A table of Poisson's ratio, Young's modulus and lattice parameter a for crystals with the cubic perovskite structure

Using Quantum ESPRESSO with PBEsol, we calculated the Poisson's ratio, Young's modulus and lattice parameter a of 9 crystals with the cubic perovskite structure. The results are tabulated here.

\begin{tabular}{lrrr}
\hline
crystal & Poisson's ratio & Young's modulus (GPa) & a (Å) \\
\hline
NaZnF3 & 0.330 & 83.2 & 3.994 \\
CsZnF3 & 0.299 & 93.3 & 4.198 \\
BaPbO3 & 0.258 & 168.0 & 4.282 \\
CsCaBr3 & 0.274 & 30.4 & 5.637 \\
CsSnBr3 & 0.318 & 24.8 & 5.760 \\
RbPbBr3 & 0.333 & 21.5 & 5.850 \\
KPbBr3 & 0.340 & 20.7 & 5.860 \\
CsPbBr3 & 0.320 & 23.2 & 5.883 \\
CsSnI3 & 0.302 & 21.6 & 6.161 \\
\hline
\end{tabular}

In general, Young's modulus falls as Poisson's ratio rises in this set. This does not hold for NaZnF3 and CsSnI3: NaZnF3 has the higher Poisson's ratio (0.330 against 0.302), but its Young's modulus is higher (83.2 GPa against 21.6 GPa).

Among all entries, KPbBr3 has the highest Poisson's ratio at 0.340, while BaPbO3 has the lowest at 0.258. Replacing one element by its heavier group neighbour lowers Poisson's ratio each time: KPbBr3 0.340, RbPbBr3 0.333, CsPbBr3 0.320. The Poisson's ratio barely separates CsZnF3 (0.299) from CsSnI3 (0.302), whereas the Young's modulus does (93.3 GPa versus 21.6 GPa).